### Computed elastic constant C44, elastic constant C11, bulk modulus and elastic constant C33 for crystals that contain bismuth

The table lists the elastic constant C44, elastic constant C11, bulk modulus and elastic constant C33 of 11 crystals that contain bismuth, calculated with MACE-MPA-0 in MACE 0.3.16.

```
crystal      structure  C44 (GPa)  C11 (GPa)  bulk modulus (GPa)  C33 (GPa)
Al2In3BiAs4        R3m      14.34         72                48.4      87.96
AlGaBiSb           R3m      19.22         83                49.8      87.72
LuYBiP             R3m      55.39        102                66.8      92.99
KBiO2             R-3m      26.96        128                66.9     106.77
InAg5BiO6         P312      10.93         96                78.6     162.00
NiSnBi2O6           R3      49.63        199               103.1     137.99
YV2BiO8            I-4      46.70        213               134.6     187.44
TiAlRuBiO6          R3      42.75        242               164.5     194.16
NaTi2BiO6       P4/mmm      78.10        287               171.4     313.90
LuAl2BiO6       P4/mmm     128.94        312               189.5     330.84
TaSi2BiO8        I-4m2      56.84        316               192.1     414.84
```

Of all entries, TaSi2BiO8 gave the highest bulk modulus (192.1 GPa) and Al2In3BiAs4 the lowest (48.4 GPa). The bulk modulus mostly rose with the elastic constant C33 across the table. An exception appeared between Al2In3BiAs4 and AlGaBiSb. The elastic constant C33 was 87.96 GPa for Al2In3BiAs4 and 87.72 GPa for AlGaBiSb, but the bulk modulus was 48.4 GPa and 49.8 GPa, so the bulk modulus of Al2In3BiAs4 was lower.